## A worked example: maximum atomic spin moment and distance to the site's neighbours in point defects in crystals that contain cobalt

Here we look at 12 point defects in crystals that contain cobalt. For each one, the maximum atomic spin moment and distance to the site's neighbours were computed with PBEsol, using VASP, and the results are collected in the table.

| crystal | crystal structure | defect | max. spin moment of an atom (μB) | mean distance to neighbours (Å) |
|---|---|---|---|---|
| Al4Co2NiIr | Pmmm | 25% Cu | 0.000 | 2.48 |
| Al4Co2AgRu | R-3m | Au-doped, cell of 32 atoms | 0.369 | 2.80 |
| Co3Ni3Sb2 | P4mm | 8.33% Cu | 0.678 | 2.60 |
| TiCo2Sn | Heusler | 25% Ni | 1.097 | 2.60 |
| Cd2Co3Ni3N2 | Pmmm | 25% O | 1.103 | 1.95 |
| TiTa2Co9 | P3m1 | 11.1% Ru | 1.310 | 2.38 |
| TaCo2 | cubic Laves | Fe-doped, cell of 24 atoms | 1.402 | 2.34 |
| Sr2Co2O5 | P4/mmm | 20% N | 1.856 | 1.75 |
| CsCoCl3 | P6_3/mmc | 25% Cu | 2.464 | 2.44 |
| FeCo2B | Pnma | 12.5% Mn | 2.638 | 2.12 |
| Fe3Co4 | I4mm | 25% Pd | 2.710 | 2.62 |
| Fe3CoNi8 | Pmmm | 12.5% Al | 2.818 | 2.50 |

Of all the crystals listed, Au-doped Al4Co2AgRu has the largest distance to the site's neighbours and Sr2Co2O5 with 20% N the smallest distance to the site's neighbours, with 2.80 Å and 1.75 Å. For maximum atomic spin moment and distance to the site's neighbours, this table shows no clear relation.